The ionisation energy, band gap and electron affinity of 9 single layers that contain sulfur were calculated with PBE in GPAW, and the results are collected in the following table. The crystal structures used here had previously been relaxed with PBEsol.

```json
[
  {"crystal": "Bi6Te6Se2S", "ionisation energy (eV)": 5.371, "band gap (eV)": 0.890, "electron affinity (eV)": 4.48},
  {"crystal": "Zr3HfSe6S2", "ionisation energy (eV)": 5.540, "band gap (eV)": 0.305, "electron affinity (eV)": 5.23},
  {"crystal": "As2S3", "ionisation energy (eV)": 5.764, "band gap (eV)": 1.974, "electron affinity (eV)": 3.79},
  {"crystal": "MoS2", "ionisation energy (eV)": 5.931, "band gap (eV)": 1.789, "electron affinity (eV)": 4.14},
  {"crystal": "Zr2SeS3", "ionisation energy (eV)": 5.933, "band gap (eV)": 0.617, "electron affinity (eV)": 5.32},
  {"crystal": "NbHgSeS2", "ionisation energy (eV)": 5.970, "band gap (eV)": 1.384, "electron affinity (eV)": 4.59},
  {"crystal": "Zr3Se2S4", "ionisation energy (eV)": 6.051, "band gap (eV)": 0.824, "electron affinity (eV)": 5.23},
  {"crystal": "TaHgSeS2", "ionisation energy (eV)": 6.051, "band gap (eV)": 1.642, "electron affinity (eV)": 4.41},
  {"crystal": "SnSO4", "ionisation energy (eV)": 7.663, "band gap (eV)": 4.402, "electron affinity (eV)": 3.26}
]
```

A larger electron affinity is, for most entries, accompanied by a smaller band gap. Zr2SeS3 and Zr3HfSe6S2 run counter to this tendency. With 5.32 eV, Zr2SeS3 has a larger electron affinity than Zr3HfSe6S2 with 5.23 eV, but a larger band gap: 0.617 eV compared with 0.305 eV. The mean band gap is 0.944 eV for the 6 crystals that contain selenium and 2.722 eV for all other crystals in the table.